## Crystals of space group P-6m2: net spin moment per atom and degree of spin polarisation near the Fermi level

The table below has 6 crystals of space group P-6m2 in it. The columns are net spin moment per atom and degree of spin polarisation near the Fermi level. None of it is measured. It all comes from PBEsol runs in SIESTA 5.4.2. One thing to know: the crystal structures came from an earlier relaxation with LDA.

| crystal | net moment per atom (μB) | degree of spin polarisation (%) |
|---|---|---|
| TiCrIn2O6 | 0.3 | 31.90 |
| MnPd3B2C2 | 0.2 | 8.96 |
| MnNi3B2C2 | 0.1 | 20.88 |
| TiIn2FeO6 | 0.5 | 33.78 |
| TiIn2CoO6 | 0.1 | 61.62 |
| TiMnIn2O6 | 0.4 | 12.41 |

For the degree of spin polarisation near the Fermi level, the two ends are TiIn2CoO6 at 61.62 % and MnPd3B2C2 at 8.96 %. Sort by the degree of spin polarisation near the Fermi level and look at the net spin moment per atom. It jumps around. No clear relation. Average the degree of spin polarisation near the Fermi level over the 3 crystals that contain manganese. You get 14.08 %. Over the rest, 42.43 %.